The table below lists the minimum direct gaps of 11 crystals that contain magnesium, calculated with GLLB-SC in GPAW. The crystal structures used in these calculations had previously been relaxed with PBE. Unlike the other columns, the mean atomic mass is derived from the formula alone and was not calculated.

| crystal | structure | minimum direct gap (eV) | mean atomic mass (u) |
|---|---|---|---|
| MgF2 | rutile | 12.5 | 20.8 |
| Mg2ZnO3 | P-6m2 | 4.4 | 27.0 |
| Mg3CdF8 | Pm-3m | 8.7 | 28.1 |
| MgS | rock salt | 6.2 | 28.2 |
| MgZnO2 | P-6m2 | 3.6 | 30.4 |
| MgSnO3 | R-3 | 5.2 | 38.2 |
| MgCd2SeS2 | P3m1 | 2.2 | 65.4 |
| Mg5Cd5Se8S2 | Cm | 2.5 | 69.0 |
| BaMg2Sb2 | P-3m1 | 2.6 | 85.9 |
| Ca2Mg4Bi3As | Cm | 1.4 | 87.9 |
| MgHgSe2 | P6_3mc | 0.9 | 95.7 |

There is a general tendency for the minimum direct gap to be smaller in crystals with a higher mean atomic mass. Not every pair follows the trend, however. MgS has a higher mean atomic mass than Mg2ZnO3, with 28.2 u compared with 27.0 u, but its minimum direct gap of 6.2 eV is larger than the 4.4 eV of Mg2ZnO3. The comparison of BaMg2Sb2 with MgCd2SeS2 gives a further counterexample. Here BaMg2Sb2 has the higher mean atomic mass (85.9 u versus 65.4 u), and its minimum direct gap, at 2.6 eV, is nevertheless larger than the value of 2.2 eV for MgCd2SeS2. The mean minimum direct gap is 1.9 eV for the 3 crystals that contain selenium and 5.6 eV for all other crystals in the table. At the two ends of the range in minimum direct gap are MgHgSe2, with 0.9 eV, and MgF2, with 12.5 eV.